**Computed volume per atom, density and density of states near the Fermi level for crystals of space group I4/mmm**

The table below collects the volume per atom, density and density of states near the Fermi level for 11 crystals of space group I4/mmm, computed with AM05 in SIESTA 5.4.2. As for the mean atomic mass, that's read straight off the formula rather than computed.

```
crystal,volume per atom (Å³),density (g/cm³),mean atomic mass (u),DOS within 0.2 eV of the Fermi level (states/eV per atom)
LiAu3,16.2,15.348,149,0.2
In,26.0,7.335,115,0.4
LaRu2P2,17.0,7.854,81,0.5
MoGe2,14.9,8.937,80,0.3
BaRu2P2,19.3,6.897,80,0.3
SrCu2Ge2,18.2,6.582,72,0.3
Zn3Ge,15.0,7.452,67,0.3
CaCu2Ge2,16.9,6.122,62,0.3
YIn4N5,13.2,7.785,62,0.1
MoSi2,13.2,6.373,51,0.1
YSc2N3,12.4,4.946,37,0.0
```

There's a trend here: go to a larger volume per atom and the density of states near the Fermi level tends to be higher too. Take LiAu3 and MoGe2, though. The volume per atom of LiAu3 is larger, 16.2 Å³ to 14.9 Å³, but its density of states near the Fermi level, at 0.2 states/eV per atom, is lower than the 0.3 states/eV per atom of MoGe2. Next, BaRu2P2 and LaRu2P2 give us one more exception. Even though BaRu2P2 has the larger volume per atom (19.3 Å³, compared with 17.0 Å³ for LaRu2P2), the density of states near the Fermi level of BaRu2P2 is lower, at 0.3 states/eV per atom against 0.5 states/eV per atom.